The effective electron mass and effective hole mass of 6 single layers that contain sulfur were computed at the LDA level with Quantum ESPRESSO 7.5. The table below gives the results. The crystal structures had been relaxed with PBEsol before these calculations.

```
crystal,electron mass (mₑ),hole mass (mₑ)
InS,0.228,3.53
HfSeS,0.296,0.17
ZrHfS4,0.400,0.24
B2CS,0.461,0.41
B6Se2C3S,0.474,0.33
B6SeC3S2,0.476,0.39
```

Of all entries, B6SeC3S2 gave the largest effective electron mass (0.476 mₑ) and InS the smallest (0.228 mₑ). Sorting by the effective electron mass did not bring the effective hole mass into any clear order here.